In this table you will find 7 crystals of two elements. I computed their minimum optical phonon frequency, density and maximum zone-centre phonon frequency without LO shift with SCAN, running VASP.

| crystal | structure | min. optical phonon at Γ (cm⁻¹) | density (g/cm³) | max. phonon at Γ, no LO shift (cm⁻¹) |
|---|---|---|---|---|
| Mg2Si | antifluorite | 267.85 | 2.025 | 291 |
| Cu3N | ReO3 type | 163.51 | 6.285 | 690 |
| TiGa | P4/mmm | 176.77 | 6.351 | 261 |
| TaNb | P4/mmm | 124.99 | 12.482 | 173 |
| TiAl | P4/mmm | 241.89 | 3.874 | 271 |
| BiSb | R3m | 65.74 | 8.461 | 115 |
| MgO | P6_3/mmc | 291.33 | 3.083 | 557 |

At one end of the range in density stands TaNb with 12.482 g/cm³, at the other Mg2Si with 2.025 g/cm³. As a rough rule, the higher the density, the lower the minimum optical phonon frequency, with some exceptions. Not every pair fits. For TiGa and Cu3N the density is 6.351 g/cm³ and 6.285 g/cm³, the minimum optical phonon frequency 176.77 cm⁻¹ and 163.51 cm⁻¹, so TiGa has the higher minimum optical phonon frequency in spite of its higher density.